**Table of band gaps for crystals that contain zinc**

The following band gaps of 7 crystals that contain zinc were calculated with Quantum ESPRESSO 7.5 at the PBEsol+U level. The geometries were relaxed with PBE prior to these calculations. Unlike the other columns, the mean atomic mass follows directly from the formula.

| crystal | structure | mean atomic mass (u) | band gap (eV) |
|---|---|---|---|
| MnZnCd2S4 | Cm | 59.17 | 0.993 |
| ZnCdSe2 | R3m | 83.93 | 0.495 |
| InGaZnO4 | R3m | 44.85 | 1.319 |
| CdZnS2 | R3m | 60.48 | 1.148 |
| MgZnO2 | Pmc2_1 | 30.42 | 2.211 |
| ZnHgS2 | P3m1 | 82.52 | 0.251 |
| ZnCdTe2 | R3m | 108.25 | 0.550 |

Among these crystals, the largest band gap belongs to MgZnO2 and the smallest band gap to ZnHgS2. Crystals with a higher mean atomic mass mostly have a smaller band gap, though not without exception. The tendency does not hold for ZnCdTe2 and ZnHgS2. With a higher mean atomic mass (108.25 u against 82.52 u), ZnCdTe2 still has a larger band gap (0.550 eV against 0.251 eV).